**Values of maximum zone-centre phonon frequency without LO shift, Fermi velocity, shear modulus and elastic constant C33 for crystals of space group P4/mmm**

The table below holds the maximum zone-centre phonon frequency without LO shift, Fermi velocity, shear modulus and elastic constant C33 of 11 crystals of space group P4/mmm. All values were calculated with HSE06 in the unnamed code.

```
crystal,"max. phonon at Γ, no LO shift (cm⁻¹)",mean Fermi velocity (×10⁵ m/s),shear modulus (GPa),C33 (GPa)
AlCu2W,303,8.66,92,201.4
NbAlCu2,282,6.36,69,183.6
NbWMo2,280,7.94,122,503.0
NbNi2Rh,248,4.12,121,363.7
Rh2WMo,229,8.58,175,545.2
In2Co,229,7.98,50,243.5
In2Ni,208,9.16,40,160.1
NiPt2Sn,199,4.02,82,305.6
Ta3In,187,4.85,86,236.8
La2CdCu,110,3.68,20,61.7
La2CuAg,107,5.78,21,68.4
```

- As a tendency, crystals whose elastic constant C33 is higher also have a higher shear modulus.
- An exception is In2Co: its elastic constant C33 is higher than that of AlCu2W (243.5 GPa against 201.4 GPa), yet its shear modulus is lower (50 GPa against 92 GPa).
- The elastic constant C33 ranges from 61.7 GPa for La2CdCu to 545.2 GPa for Rh2WMo.